### Calculated formation energy and elastic constant C12 of crystals that contain platinum

Calculations with PET-MAD-S 1.6, run in UPET 0.3.1, supply the formation energy and elastic constant C12 of the 19 crystals that contain platinum in the table.

| crystal | formation energy (eV/atom) | C12 (GPa) |
|---|---|---|
| BaPtPb (P-6m2) | −0.7280 | 75 |
| AuPt (R-3m) | 0.0279 | 158 |
| Al2CuPt (P3m1) | −0.2846 | 85 |
| CuAuPt2 (Heusler) | 0.0762 | 213 |
| LiAlPtSn (F-43m) | −0.5523 | 98 |
| Hf3PtS8 (R-3m) | −1.4189 | 26 |
| Pt2Bi3Sb (R-3) | −0.3213 | 69 |
| LaPtSb (P-6m2) | −1.3008 | 114 |
| Sr2HgPt (R3m) | −0.6028 | 52 |
| Cd3Pt2Sn (R3m) | −0.3713 | 84 |
| CuPt2W (P4/mmm) | −0.2845 | 102 |
| PtPb3S8 (R-3m) | −0.2192 | 20 |
| Na2PtSi2 (P-3m1) | 0.0382 | 19 |
| Al4Cu3Pt (P4/mmm) | −0.3940 | 128 |
| InPt6Sb (P4/mmm) | −0.3298 | 146 |
| PdPtPbSb (P3m1) | −0.3836 | 88 |
| NbCu2Pt (P4/mmm) | −0.0600 | 199 |
| Al2PtRu (P4/mmm) | −1.0041 | 116 |
| Ti4PdPt3Si4 (P-43m) | −0.9417 | 140 |

We find no clear connection between the formation energy and the elastic constant C12 among these crystals. The formation energy ranges from −1.4189 eV/atom for Hf3PtS8 to 0.0762 eV/atom for CuAuPt2.